Table 1 lists the mean nearest-neighbour distance, band gap and density of 7 crystals of two elements, calculated at the PBEsol+U level with the unnamed plane-wave code.

```
crystal   structure  mean nearest-neighbour distance (Å)  band gap (eV)  density (g/cm³)
GdPt3    Cu3Au type                               2.8906          0.000            18.05
VN        rock salt                               2.0424          0.000             6.33
VO        rock salt                               2.0761          0.000             6.21
Cu3N      ReO3 type                               1.9046          1.189             6.15
GeO2         rutile                               1.8844          1.566             6.14
GeO2       P4_2/mnm                               1.8844          1.565             6.14
MnSe      rock salt                               2.7303          1.378             5.46
```

Crystals with a larger band gap tend to have a lower density. For GeO2 (rutile) and MnSe, the trend does not hold: the band gap is 1.566 eV for GeO2 (rutile) and 1.378 eV for MnSe, whereas the density is 6.14 g/cm³ and 5.46 g/cm³, respectively, so the density of GeO2 (rutile) is higher. At 18.05 g/cm³, the density of GdPt3 is the highest in the table. That of MnSe, 5.46 g/cm³, is the lowest.